# Crystals that contain aluminium, computed formation energy and mean nearest-neighbour distance

For 11 crystals that contain aluminium, formation energy and mean nearest-neighbour distance were computed. The method was RPBE+D3, and the program was GPAW. The table shows the results.

| crystal | formation energy (eV/atom) | mean nearest-neighbour distance (Å) |
|---|---|---|
| Li2LaAl (Heusler) | -0.2837 | 3.048 |
| AlGaPN (Pmc2_1) | -0.5429 | 2.060 |
| Al2PN (P3m1) | -0.6463 | 2.037 |
| AlP (zinc blende) | -0.6492 | 2.376 |
| Al2GaInSe6 (P1) | -0.7397 | 2.409 |
| AlGaSe3 (Cc) | -0.7533 | 2.392 |
| AlGaIn2O6 (R3) | -1.8528 | 1.999 |
| AlInO3 (R32) | -2.1094 | 1.992 |
| AlInO3 (R3c) | -2.1488 | 1.954 |
| Al2GaInO6 (R3) | -2.2205 | 1.931 |
| AlGaO3 (R3c) | -2.3173 | 1.907 |

A larger mean nearest-neighbour distance mostly goes with a higher formation energy. Al2GaInSe6 and AlGaPN break the trend. The mean nearest-neighbour distance is larger for Al2GaInSe6 (2.409 Å) than for AlGaPN (2.060 Å). The formation energy is lower for Al2GaInSe6 (-0.7397 eV/atom) than for AlGaPN (-0.5429 eV/atom). Li2LaAl has the largest mean nearest-neighbour distance in the table, 3.048 Å. The smallest mean nearest-neighbour distance belongs to AlGaO3, with 1.907 Å. Al2PN and AlGaIn2O6 almost match in mean nearest-neighbour distance (2.037 Å, 1.999 Å). In formation energy they differ clearly (-0.6463 eV/atom, -1.8528 eV/atom).